Calculations with PBEsol in VASP 6.6.1 give the surface energy, work function, mean nearest-neighbour distance and density of states near the Fermi level of the 9 films with (010) faces shown in the table.

```
crystal          crystal structure    film  surface energy (J/m²)  work function (eV)  mean nearest-neighbour distance (Å)  DOS within 0.2 eV of the Fermi level (states/eV per atom)
Ta2W3Mo(010)                  Cmm2   6.8 Å                    3.2               4.906                                 2.70                                                       0.88
Ta3CN2(010)                   Ama2  13.5 Å                    3.8               4.708                                 2.05                                                       0.37
TiMo(010)                     Cmmm   4.6 Å                    2.5               4.691                                 2.62                                                       1.23
Ti2WMoC4(010)                 C2/m   4.6 Å                    3.4               4.297                                 2.08                                                       0.45
Zn2Al3(010)                   Immm   7.1 Å                    1.0               4.135                                 2.75                                                       0.47
ZrMo2N3(010)                Cmc2_1  22.5 Å                    1.9               4.084                                 2.15                                                       0.37
Zr2ZnNiGe2(010)               Immm   3.8 Å                    2.0               4.042                                 2.55                                                       0.92
HfNi(010)                     Cmcm  19.4 Å                    1.9               3.937                                 2.60                                                       0.73
Ti2Nb3CN4(010)                Immm   4.3 Å                    1.6               3.047                                 2.11                                                       0.56
```

In general, the higher the surface energy, the larger the work function, although the trend is not strict. Compare HfNi(010) and Zn2Al3(010): the surface energy is 1.9 J/m² for HfNi(010) and 1.0 J/m² for Zn2Al3(010), so HfNi(010) has the higher surface energy. Its work function, however, is smaller: 3.937 eV against 4.135 eV. Reading down the surface energy column, the highest value is that of Ta3CN2(010), 3.8 J/m², and the lowest value is that of Zn2Al3(010), 1.0 J/m². The mean surface energy is 2.9 J/m² over the 3 crystals that contain carbon and 2.1 J/m² over the rest.